Bulk modulus and formation energy of crystals of space group C2/m

Take 14 crystals of space group C2/m. Their bulk modulus and formation energy, as listed below, were obtained from PET-OMAD-S calculations in UPET 0.3.1.

```
crystal     bulk modulus (GPa)  formation energy (eV/atom)
Ge7C                     77.70                      0.2440
Al3Cu                    91.14                     -0.0406
Sb2PS2                   36.20                     -0.1797
Ca6AlAu                  23.28                     -0.1906
MgPbC2N4                 71.28                     -0.2677
VW3Si6Ge2               198.54                     -0.3543
NaTlSb2S4                38.12                     -0.5085
WMoSi4                  208.18                     -0.5225
NbMoSi4                 178.09                     -0.5784
Mg5Te3Se2                54.06                     -0.9832
Y9ScIn2N12              165.37                     -1.5490
Ti5NbN6                 274.06                     -1.8357
Zr3Ti4N7                248.08                     -1.9137
ZrTi5N6                 248.94                     -1.9334
```

- Ge7C has the highest formation energy here, 0.2440 eV/atom. ZrTi5N6 has the lowest, -1.9334 eV/atom.
- Put the bulk modulus next to the formation energy. Where the bulk modulus is higher, the formation energy is mostly lower.
- Not every pair follows this. For Al3Cu, the bulk modulus is 91.14 GPa, above the 38.12 GPa of NaTlSb2S4. But the formation energy of Al3Cu is -0.0406 eV/atom, which is higher than the -0.5085 eV/atom of NaTlSb2S4.
- Take the 3 crystals that contain titanium as one group. Their formation energy averages -1.8943 eV/atom. Everything else averages -0.4482 eV/atom.

Whether all of these crystals can be made is a separate question. Calculations like these do not answer it. Some of the crystals exist only on paper.